Memo on lattice parameter c and volume per atom of crystals of space group Pmmm that contain chlorine

This memo covers 6 crystals of space group Pmmm that contain chlorine. For each one the table gives the lattice parameter c and volume per atom, calculated with PBE in Quantum ESPRESSO.

```json
[
  {"crystal": "CsPbI2Cl", "c (Å)": 8.5773, "volume per atom (Å³)": 45.6},
  {"crystal": "CsSnI2Cl", "c (Å)": 8.5132, "volume per atom (Å³)": 43.9},
  {"crystal": "CsGeI2Cl", "c (Å)": 8.2722, "volume per atom (Å³)": 39.2},
  {"crystal": "CsCdI2Cl", "c (Å)": 8.2251, "volume per atom (Å³)": 38.9},
  {"crystal": "NaZnHCl2", "c (Å)": 7.1343, "volume per atom (Å³)": 17.8},
  {"crystal": "Sc2PBr2Cl", "c (Å)": 5.3742, "volume per atom (Å³)": 24.9}
]
```

The data show a positive link between volume per atom and lattice parameter c, although some crystals may not follow it. One exception is Sc2PBr2Cl: its volume per atom is larger than that of NaZnHCl2 (24.9 Å³ against 17.8 Å³), yet its lattice parameter c is smaller (5.3742 Å against 7.1343 Å).